The table below lists the electron affinity, ionisation energy and band gap of 10 sheets that contain selenium. All values were calculated with r2SCAN in GPAW. The geometries used here come from an earlier relaxation with PBE+D3(BJ).

| crystal | form | electron affinity (eV) | ionisation energy (eV) | band gap (eV) |
|---|---|---|---|---|
| HfSe2 | 4 layers | 5.087 | 5.78 | 0.689 |
| ZrSe2 | 4 layers | 5.311 | 5.84 | 0.524 |
| Hf2TiSe6 | 2 layers | 5.328 | 5.56 | 0.236 |
| SnSe2 | parallel, Se over a deeper Se | 5.320 | 6.26 | 0.942 |
| PtSe2 | parallel, Se over a deeper Se | 4.685 | 5.04 | 0.358 |
| Bi2Se3 | single layer | 4.934 | 6.19 | 1.251 |
| Bi2Te2Se | turned 180°, Te over Te | 4.390 | 5.37 | 0.975 |
| Hf3Te2SeS3 | single layer | 4.754 | 5.15 | 0.392 |
| WSe2 | 2 layers | 3.717 | 5.13 | 1.429 |
| MoSe2 | parallel, Se over Se | 3.968 | 5.49 | 1.517 |

Crystals with a higher ionisation energy tend to have a larger electron affinity as well. The tendency does not hold for Bi2Se3 and Hf2TiSe6. Of the two, Bi2Se3 has the higher ionisation energy, at 6.19 eV compared with 5.56 eV. Its electron affinity, however, is smaller: 4.934 eV compared with 5.328 eV.

The electron affinity ranges from 3.717 eV for WSe2 to 5.328 eV for Hf2TiSe6. The ionisation energy hardly separates Hf3Te2SeS3 (5.15 eV) from WSe2 (5.13 eV). The electron affinity does, with 4.754 eV against 3.717 eV.